**Table of effective hole mass, effective electron mass and mean nearest-neighbour distance for crystals that contain silver**

This table lists the effective hole mass, effective electron mass and mean nearest-neighbour distance of 6 crystals that contain silver, calculated with PBEsol in VASP. No calculation is needed for the mean atomic mass, since the formula fixes it.

| crystal | structure | hole mass (mₑ) | mean atomic mass (u) | electron mass (mₑ) | mean nearest-neighbour distance (Å) |
|---|---|---|---|---|---|
| Na2TlAgO2 | I4mm | 0.589 | 65.0 | 0.78 | 2.1510 |
| Cs2AgBiF6 | Fm-3m | 0.789 | 69.7 | 0.70 | 2.4769 |
| AlAgSiTe4 | I-4 | 0.247 | 96.2 | 0.41 | 2.5861 |
| CdAgPO4 | Cmcm | 1.484 | 45.0 | 0.35 | 1.7565 |
| NaAgIBr | R3m | 0.781 | 84.4 | 0.23 | 2.9228 |
| Rb2LuAgI6 | Fm-3m | 0.467 | 121.5 | 0.22 | 3.1744 |

At 3.1744 Å, the mean nearest-neighbour distance of Rb2LuAgI6 is the largest mean nearest-neighbour distance here. The smallest mean nearest-neighbour distance is that of CdAgPO4, at 1.7565 Å. There is a general tendency here: the mean nearest-neighbour distance is mostly larger where the mean atomic mass is higher. Not every pair fits. The mean atomic mass of AlAgSiTe4 is higher than that of NaAgIBr (96.2 u against 84.4 u), and still the mean nearest-neighbour distance of AlAgSiTe4 is smaller (2.5861 Å against 2.9228 Å).